Calculations with BEEF-vdW in VASP 6.6.1 give the mean nearest-neighbour distance and density of the 19 crystals that contain molybdenum listed below. The column of mean atomic masses is derived from the formulas rather than computed.

| crystal | mean atomic mass (u) | mean nearest-neighbour distance (Å) | density (g/cm³) |
|---|---|---|---|
| Ni4WMo3Se16 (C2) | 82.08 | 2.460 | 6.8 |
| NiPtMo2 (Pmm2) | 111.42 | 2.702 | 12.7 |
| Ni4WMo3S16 (C2) | 50.81 | 2.318 | 5.0 |
| Pt2WMo5 (P-4m2) | 131.72 | 2.581 | 13.8 |
| WMo2Te4Se2 (P3m1) | 116.01 | 2.684 | 7.4 |
| PtWMo2 (Amm2) | 142.71 | 2.804 | 15.0 |
| Ti2Pd3MoGe3 (Amm2) | 80.98 | 2.571 | 8.5 |
| TiMoSi4 (F222) | 42.69 | 2.513 | 5.1 |
| AgPtMo2 (Pmm2) | 123.71 | 2.747 | 12.8 |
| TaMoSi (P-62m) | 101.66 | 2.568 | 10.9 |
| MoP (NiAs type) | 63.46 | 2.465 | 7.2 |
| CuPtMo6 (Pm-3) | 104.29 | 2.527 | 11.2 |
| HfMo2C3 (P-3m1) | 67.74 | 2.212 | 10.2 |
| TiMo2Si6 (C222) | 45.36 | 2.525 | 5.5 |
| Mo3N (P6_322) | 75.46 | 2.089 | 9.4 |
| TiPt2Mo5 (P-4m2) | 114.72 | 2.560 | 12.0 |
| VMoGe4 (Cmme) | 72.90 | 2.676 | 8.0 |
| CuPtMo2 (Pmm2) | 112.63 | 2.692 | 12.6 |
| MoTe2 (P6_3/mmc) | 117.05 | 2.747 | 7.2 |

The mean nearest-neighbour distance ranges from 2.089 Å for Mo3N to 2.804 Å for PtWMo2. The mean nearest-neighbour distance and the mean atomic mass tend to rise together: a larger mean nearest-neighbour distance usually comes with a higher mean atomic mass.

The tendency does not hold for TiMoSi4 and Mo3N. The mean nearest-neighbour distance of TiMoSi4 is larger (2.513 Å against 2.089 Å), but its mean atomic mass is lower (42.69 u against 75.46 u). The trend also fails for VMoGe4 relative to CuPtMo6. Although its mean nearest-neighbour distance is larger (2.676 Å versus 2.527 Å), VMoGe4 has a mean atomic mass of 72.90 u, which is lower than the 104.29 u of CuPtMo6.